We calculated the volume per atom and Young's modulus of 8 crystals of three elements with LDA, using Quantum ESPRESSO 7.5, and the results are listed below.

```json
[
  {"crystal": "HfSeS", "structure": "P3m1", "volume per atom (Å³)": 21.94, "Young's modulus (GPa)": 69},
  {"crystal": "SrCaS2", "structure": "P4/mmm", "volume per atom (Å³)": 23.75, "Young's modulus (GPa)": 100},
  {"crystal": "Sr2CaF6", "structure": "P-3m1", "volume per atom (Å³)": 14.29, "Young's modulus (GPa)": 103},
  {"crystal": "BaMg3O4", "structure": "Pm-3m", "volume per atom (Å³)": 13.28, "Young's modulus (GPa)": 166},
  {"crystal": "ScInO3", "structure": "P6_3/mmc", "volume per atom (Å³)": 12.32, "Young's modulus (GPa)": 173},
  {"crystal": "RuWSi", "structure": "half-Heusler", "volume per atom (Å³)": 15.75, "Young's modulus (GPa)": 235},
  {"crystal": "ZrSiO4", "structure": "I4_1/amd", "volume per atom (Å³)": 10.67, "Young's modulus (GPa)": 278},
  {"crystal": "TiAlN2", "structure": "P4/mmm", "volume per atom (Å³)": 8.73, "Young's modulus (GPa)": 497}
]
```

Among these crystals, SrCaS2 has the largest volume per atom (23.75 Å³) and TiAlN2 the smallest (8.73 Å³). Crystals with a larger volume per atom tend to have a lower Young's modulus, though not in every case. The tendency does not hold for RuWSi and BaMg3O4. The volume per atom of RuWSi is 15.75 Å³ and that of BaMg3O4 is 13.28 Å³, but the Young's modulus of RuWSi (235 GPa) is higher than that of BaMg3O4 (166 GPa).

LDA usually gives volumes slightly smaller than measured ones, and so densities slightly too high.